A table of change in volume per atom and density of states near the Fermi level for point defects in crystals that contain palladium

Here we look at 12 point defects in crystals that contain palladium. Their change in volume per atom and density of states near the Fermi level, given in the table, come from calculations with PBE carried out in VASP 6.6.1.

| crystal | crystal structure | defect | change in volume (%) | DOS within 0.4 eV of the Fermi level (states/eV per atom) |
|---|---|---|---|---|
| Al2AgPd | Heusler | 6.25% Si | 0.2 | 0.235 |
| PdSi | Pnma | 6.25% Ga | 0.4 | 0.273 |
| MgPd3 | I4/mmm | 16.7% Cd | 4.1 | 0.338 |
| In3Pd5 | Pbam | 16.7% Al | -2.4 | 0.345 |
| InPd | P4/mmm | 25% Hg, +1% biaxial strain in the (001) plane | -0.1 | 0.414 |
| Co2PdPtSi2 | P-4m2 | Zn-doped, cell of 24 atoms | -0.1 | 0.427 |
| Sr2InPd2 | C2/c | 8.33% Ag | 1.0 | 0.496 |
| PdBi | NiAs type | 6.25% Sb | -0.7 | 0.506 |
| Y3Pd4 | R-3 | 6.25% Au | 0.6 | 0.541 |
| PdSe2 | Pa-3 | 6.25% Cl | -0.4 | 0.561 |
| FeNiPdPt | Pmmm | 12.5% Ge | 0.9 | 0.958 |
| FePd | R-3m | 12.5% Mn | 1.0 | 0.996 |

The change in volume per atom does not follow the density of states near the Fermi level in any obvious way here. The density of states near the Fermi level ranges from 0.235 states/eV per atom for Al2AgPd with 6.25% Si up to 0.996 states/eV per atom for FePd with 12.5% Mn.